Density, mean nearest-neighbour distance and band gap for a set of crystals that contain arsenic

This table gives calculated density, mean nearest-neighbour distance and band gap for 12 crystals that contain arsenic. The method is PBE+D3, and the calculations were done in SIESTA 5.4.2. Such calculations leave open whether every one of these crystals can be made. Some of them exist only on paper.

```
crystal       structure  density (g/cm³)  mean nearest-neighbour distance (Å)  band gap (eV)
Mg8As4BrCl3        R-3m            3.212                               2.7219           0.64
As2O5              Fdd2            3.595                               1.7121           1.81
Al5SbAs4             Cm            3.754                               2.4965           1.19
Al2Ga2As3P         Amm2            4.066                               2.4402           1.04
Ga2AsP             P3m1            4.567                               2.4171           0.81
Ga5As3P2            R3m            4.690                               2.4229           0.74
AlGa3SbAs3         Pmm2            4.828                               2.5101           0.23
AlGa2InAs4         P3m1            4.831                               2.5082           0.00
Al2In3Sb3As2        R3m            4.924                               2.6782           0.00
AlGa3In2As6        P31m            4.965                               2.5093           0.00
GaInAs2            P3m1            5.225                               2.5417           0.00
SrAgAs         P6_3/mmc            6.041                               2.8681           0.00
```

SrAgAs has the largest mean nearest-neighbour distance in the table, 2.8681 Å. The smallest mean nearest-neighbour distance belongs to As2O5, at 1.7121 Å. Crystals with a larger mean nearest-neighbour distance tend to have a smaller band gap. Compare Mg8As4BrCl3 with AlGa2InAs4. With 2.7219 Å against 2.5082 Å, Mg8As4BrCl3 has the larger mean nearest-neighbour distance. Its band gap, however, is larger, at 0.64 eV against 0.00 eV. Al5SbAs4 and Ga2AsP also go against the tendency. Al5SbAs4 has the larger mean nearest-neighbour distance (2.4965 Å against 2.4171 Å), yet its band gap is larger than that of Ga2AsP: 1.19 eV against 0.81 eV. With 2.4965 Å and 2.5417 Å, Al5SbAs4 and GaInAs2 have almost equal mean nearest-neighbour distances. Their band gaps, 1.19 eV and 0.00 eV, are clearly apart.